## Minimum direct gap and mean nearest-neighbour distance in a set of sheets that contain bismuth

Listed here are 10 sheets that contain bismuth with their minimum direct gap and mean nearest-neighbour distance, calculated at the PBE+D3(BJ) level using VASP 6.6.1.

```
crystal	form	minimum direct gap (eV)	mean nearest-neighbour distance (Å)
BiTeI	single layer	2.0	3.12
Bi2Te3	parallel, Te over a deeper Te	0.6	3.10
ScBi2SbTe6	2 layers	0.6	2.97
BiBr3	2 layers	2.8	2.89
InBi2SbTe3Se3	2 layers	0.6	2.86
Bi2Sb2TeSe3S2	2 layers	0.4	2.81
ScBiSb2Te3Se3	single layer	1.1	2.81
Bi3AsSe6	single layer	1.2	2.78
Ga2BiSbTe6	2 layers	0.4	2.70
BiSbCl6	single layer	2.9	2.69
```

Sorting the crystals by mean nearest-neighbour distance does not bring their minimum direct gaps into any recognizable pattern. The mean nearest-neighbour distance is largest for BiTeI and smallest for BiSbCl6, with values of 3.12 Å and 2.69 Å.